Using optB88-vdW in CP2K, we obtained the effective electron mass and mean nearest-neighbour distance of 15 crystals that contain nitrogen. The table shows them. The mean atomic mass follows directly from the composition. It is not computed.

| crystal | structure | electron mass (mₑ) | mean nearest-neighbour distance (Å) | mean atomic mass (u) |
|---|---|---|---|---|
| BN | P6_3/mmc | 0.55 | 1.45 | 12 |
| B2PN | Cmm2 | 0.43 | 1.56 | 17 |
| AlGa2B3As3N3 | P-62m | 0.30 | 1.89 | 39 |
| ScGaN2 | P3m1 | 0.20 | 2.01 | 36 |
| Sc2AlInN4 | P3m1 | 0.30 | 2.04 | 36 |
| HfNF | Pmn2_1 | 1.07 | 2.09 | 70 |
| YGaN2 | P-4m2 | 0.21 | 2.10 | 47 |
| Mg4ZrN4 | P-43m | 0.36 | 2.13 | 27 |
| ScN | P6_3/mmc | 0.37 | 2.15 | 29 |
| Ti2BrN2Cl | Pmm2 | 0.36 | 2.18 | 40 |
| Sc5In2N7 | C2/m | 0.42 | 2.24 | 39 |
| YSc2InN4 | I-4m2 | 0.32 | 2.26 | 44 |
| AgBiNF | P3m1 | 0.75 | 2.27 | 87 |
| YScInN3 | Imm2 | 0.41 | 2.31 | 48 |
| YSc2InN4 | Pmmm | 0.31 | 2.32 | 44 |

No clear trend connects the effective electron mass with the mean atomic mass in this set. Calculations of this kind cannot confirm that each crystal can be made. Some of them exist only on paper.